For 10 crystals that contain oxygen, the band gap and maximum atomic spin moment were calculated with r2SCAN using GPAW. The results are collected in the following table. The results say nothing about whether every crystal listed can be produced. Some of them are known only from calculations.

\begin{tabular}{lrrr}
\hline
crystal & structure & band gap (eV) & max. spin moment of an atom (μB) \\
\hline
Sr2TaRuO6 & P4/mmm & 0.000 & 0.83 \\
BaSrZrVO6 & F-43m & 0.000 & 0.96 \\
Sr2VO4 & I4/mmm & 0.000 & 0.98 \\
TiVO4 & Pnc2 & 0.000 & 1.00 \\
SrRuO3 & I4/mcm & 0.000 & 1.45 \\
Ba2CoMoO6 & Fm-3m & 0.000 & 2.68 \\
BaSrMn2O6 & P-3m1 & 1.200 & 2.79 \\
FePO4 & P3\_121 & 2.192 & 4.06 \\
FePO4 & P6\_422 & 2.042 & 4.07 \\
HfFe2PbO6 & R32 & 0.384 & 4.08 \\
\hline
\end{tabular}

The crystals HfFe2PbO6 and Sr2TaRuO6 mark the two ends of the range in maximum atomic spin moment, with 4.08 μB and 0.83 μB, respectively. The data suggest that band gap and maximum atomic spin moment are linked, in the sense that a larger maximum atomic spin moment is mostly found together with a larger band gap. Against this tendency, FePO4 (P3_121) has a larger band gap than HfFe2PbO6 (2.192 eV and 0.384 eV) but a smaller maximum atomic spin moment (4.06 μB and 4.08 μB). Separating out the 3 crystals that contain iron gives a mean maximum atomic spin moment of 4.07 μB for this subset and 1.53 μB for the others.